### Sheets that contain germanium compared by band gap and electron affinity

This table covers 6 sheets that contain germanium. Their band gap and electron affinity were calculated in VASP 6.6.1 at the HSE06 level. Before these calculations, the crystal structures were relaxed with LDA.

```
crystal,band gap (eV),electron affinity (eV)
TaVGeS6,0.4,5.3
CrGeTe3,1.0,4.2
GeSe,1.2,3.1
Ge4Se3S,1.4,3.1
Ge4SeS3,1.7,2.9
GePbS2,2.0,2.6
```

Of all entries, TaVGeS6 has the largest electron affinity, at 5.3 eV, and GePbS2 the smallest, at 2.6 eV. Crystals with a larger electron affinity tend to have a smaller band gap. For the 3 crystals that contain selenium, the mean electron affinity is 3.0 eV, compared with 4.0 eV for all other entries.